Calculated with PET-OMAD-S in UPET 0.3.1, the volume per atom and formation energy of 10 crystals that contain lead are summarized in the following table.

\begin{tabular}{lrr}
\hline
crystal & volume per atom (Å³) & formation energy (eV/atom) \\
\hline
Si5Pb (P3m1) & 22.76 & 0.2322 \\
SnPb3Te4 (P4/mmm) & 32.87 & -0.3507 \\
SnPbSe2 (P4/mmm) & 27.43 & -0.4834 \\
Na8MgIn3Pb4 (P-6m2) & 29.58 & -0.1250 \\
Mg2Pb (antifluorite) & 26.51 & -0.1123 \\
Ti2CdPb (Imma) & 18.92 & -0.0051 \\
Cs2SnPbI6 (P4/m) & 45.90 & -1.1163 \\
Tl3Pb (P6\_3/mmc) & 28.93 & 0.0016 \\
Cs2SnPbBr5Cl (Amm2) & 38.55 & -1.3883 \\
SiPb2C (Cm) & 21.35 & 0.6343 \\
\hline
\end{tabular}

Crystals with a higher formation energy tend to have a smaller volume per atom. One departure from this trend involves Si5Pb and Ti2CdPb: although the formation energy of Si5Pb is higher (0.2322 eV/atom versus -0.0051 eV/atom), its volume per atom, 22.76 Å³, is larger than that of Ti2CdPb, 18.92 Å³.

Nor does the tendency hold for Na8MgIn3Pb4 and SnPbSe2. Here the formation energy of Na8MgIn3Pb4, -0.1250 eV/atom, is higher than the -0.4834 eV/atom of SnPbSe2, but the corresponding volume per atom values are 29.58 Å³ and 27.43 Å³, so the volume per atom of Na8MgIn3Pb4 is larger. A mean volume per atom of 36.19 Å³ is found for the 4 crystals that contain tin, and one of 24.68 Å³ for all others.